This table covers 17 crystals of two elements. The Debye temperature and Poisson's ratio shown for each were computed with r2SCAN, and the runs were done in VASP.

| crystal | structure | elastic Debye temperature (K) | Poisson's ratio |
|---|---|---|---|
| Cu2Se | antifluorite | 115 | 0.473 |
| CuO | wurtzite | 283 | 0.435 |
| AuPt | R-3m | 203 | 0.398 |
| AgPt | P4/mmm | 221 | 0.386 |
| Cu3Pt | Cu3Au type | 311 | 0.357 |
| ScTi | Pmma | 374 | 0.300 |
| Si3Bi4 | P-43m | 181 | 0.292 |
| CeO | rock salt | 422 | 0.274 |
| SnS | rock salt | 292 | 0.263 |
| LaP | rock salt | 336 | 0.240 |
| VS | I4_1md | 664 | 0.226 |
| SnC | zinc blende | 486 | 0.222 |
| CaGe2 | P6_3mc | 344 | 0.216 |
| TaN | WC type | 616 | 0.213 |
| TiS | I4_1md | 661 | 0.207 |
| RuP2 | Pnnm | 669 | 0.197 |
| BAs | zinc blende | 700 | 0.136 |

In general, crystals with a higher Poisson's ratio have a lower Debye temperature, although the relation is only approximate. The trend does not hold for CuO and Si3Bi4. With 0.435 against 0.292, CuO has the higher Poisson's ratio, and still its Debye temperature, at 283 K, is higher than that of Si3Bi4, at 181 K. The Poisson's ratio is highest for Cu2Se, with 0.473, and lowest for BAs, with 0.136. Averaged over the 3 crystals that contain copper, the Poisson's ratio is 0.422. For the rest of the table it is 0.255.